What follows is a table of minimum direct gaps for 12 crystals that contain magnesium, computed with GPAW at the GLLB-SC level. The calculations start from crystal structures that had previously been relaxed with PBEsol. The mean atomic mass in the table is not a result of the calculations but follows directly from the chemical formula.

| crystal | structure | minimum direct gap (eV) | mean atomic mass (u) |
|---|---|---|---|
| Mg2TiO4 | spinel | 7.136 | 22.92 |
| MgZnTe2 | R3m | 2.294 | 86.22 |
| Mg3Al2N4 | C2/c | 4.942 | 20.32 |
| Mg3ZnSi4As8 | P1 | 1.973 | 53.13 |
| MgZnO2 | Pmm2 | 4.217 | 30.42 |
| Mg5CdSe6 | P3m1 | 3.408 | 58.98 |
| MgGa2O4 | spinel | 6.098 | 32.54 |
| Mg5HgTe5S | Cm | 2.614 | 82.68 |
| MgZnS2 | R3m | 4.248 | 38.45 |
| Mg6ZnCdO8 | P4/mmm | 4.864 | 28.23 |
| MgSe | rock salt | 4.675 | 51.64 |
| MgH2 | Pnma | 5.856 | 8.77 |

The mean atomic masses and minimum direct gaps in the table broadly move in opposite directions, so that a crystal with a higher mean atomic mass usually has a smaller minimum direct gap. An example that runs the other way is Mg2TiO4, whose mean atomic mass of 22.92 u is higher than the 8.77 u of MgH2, while its minimum direct gap, 7.136 eV, is larger than the 5.856 eV found for MgH2. Averaged over the 4 crystals that contain oxygen, the minimum direct gap is 5.579 eV. For the remaining crystals the mean is 3.751 eV.